Results for crystals that contain bismuth, densities

With PBE in the unnamed code, the densities were calculated for 8 crystals that contain bismuth. The results are listed in the table. The mean atomic mass was not calculated here. It is given by the chemical formula alone. These results do not establish that all of the crystals can be made. Some exist only on paper.

```
crystal     structure  mean atomic mass (u)  density (g/cm³)
Pt2SnBi         P-6m2                   179           13.377
BiSb             P2/m                   165            7.934
Ag6SnBi          Pmm2                   122            9.983
BiSb5As6           Cm                   106            6.399
GeBiSbS4        I-4m2                    76            5.197
NaBiS2           R-3m                    74            5.025
Ba2NbBiO6      P4/mmm                    67            6.904
Mg6BiSbAs2       Aem2                    63            3.808
```

The density and the mean atomic mass tend to rise together. A higher density is mostly found with a higher mean atomic mass. Ba2NbBiO6 is an exception. Its density is higher than that of GeBiSbS4 (6.904 g/cm³ against 5.197 g/cm³). Yet its mean atomic mass, 67 u, is lower than that of GeBiSbS4, 76 u. In GeBiSbS4, the atoms are heavier on average than in Ba2NbBiO6. They also take up more room, with 24.265 Å³ per atom against 16.174 Å³. Because density is mean atomic mass divided by volume per atom, this larger volume makes GeBiSbS4 the less dense of the two. Of all entries, the density of Pt2SnBi is highest (13.377 g/cm³). That of Mg6BiSbAs2 is lowest (3.808 g/cm³). A mean density of 5.835 g/cm³ is obtained for the 4 crystals that contain antimony. The remaining crystals give 8.822 g/cm³.